### Table of mean nearest-neighbour distance, shear modulus and longitudinal speed of sound for crystals that contain gallium

Below are the mean nearest-neighbour distance, shear modulus and longitudinal speed of sound of 16 crystals that contain gallium. The calculations used PET-OMat-S as implemented in UPET.

| crystal | structure | mean nearest-neighbour distance (Å) | shear modulus (GPa) | longitudinal speed of sound (km/s) |
|---|---|---|---|---|
| Y2GaAg | P4/mmm | 3.1130 | 24 | 3.9 |
| GaAgTe2 | P-4m2 | 2.7264 | 16 | 3.3 |
| Ga3InSb4 | I-42m | 2.7177 | 24 | 3.7 |
| Ga2Au | antifluorite | 2.6833 | 18 | 3.4 |
| GaInSe3 | P6_3/mmc | 2.6335 | 15 | 3.7 |
| Al3GaSb3As | Amm2 | 2.6017 | 30 | 4.6 |
| GaCu7 | Fm-3m | 2.5826 | 45 | 4.7 |
| HfMn6Ga6 | P6/mmm | 2.5638 | 64 | 4.8 |
| Ga3As2P | I-4m2 | 2.4456 | 40 | 5.0 |
| GaIn2As2P5 | R3m | 2.4337 | 21 | 4.4 |
| Ga4FeAgSe8 | C2 | 2.4335 | 18 | 3.4 |
| AlGa5As2P4 | Cm | 2.3984 | 45 | 5.6 |
| Ga2BAsP2 | I-4m2 | 2.2414 | 54 | 6.1 |
| Ga2BP3 | I-4m2 | 2.2118 | 64 | 6.9 |
| Ga6InN7 | R-3m | 2.1584 | 119 | 6.9 |
| AlGa2AsN2 | P3m1 | 2.0236 | 57 | 6.0 |

- Compared pair by pair, the crystal whose longitudinal speed of sound is higher usually has the higher shear modulus too.
- The tendency does not hold for Ga2BAsP2 and HfMn6Ga6. Although Ga2BAsP2 has a higher longitudinal speed of sound (6.1 km/s against 4.8 km/s), its shear modulus of 54 GPa is lower than the 64 GPa of HfMn6Ga6.
- Also compare GaInSe3 with Ga2Au. Although the longitudinal speed of sound of GaInSe3 is higher (3.7 km/s versus 3.4 km/s), its shear modulus is lower (15 GPa versus 18 GPa).
- The 3 crystals that contain silver have a mean shear modulus of 19 GPa, the others a mean of 46 GPa.
- The shear modulus ranges from 15 GPa for GaInSe3 to 119 GPa for Ga6InN7.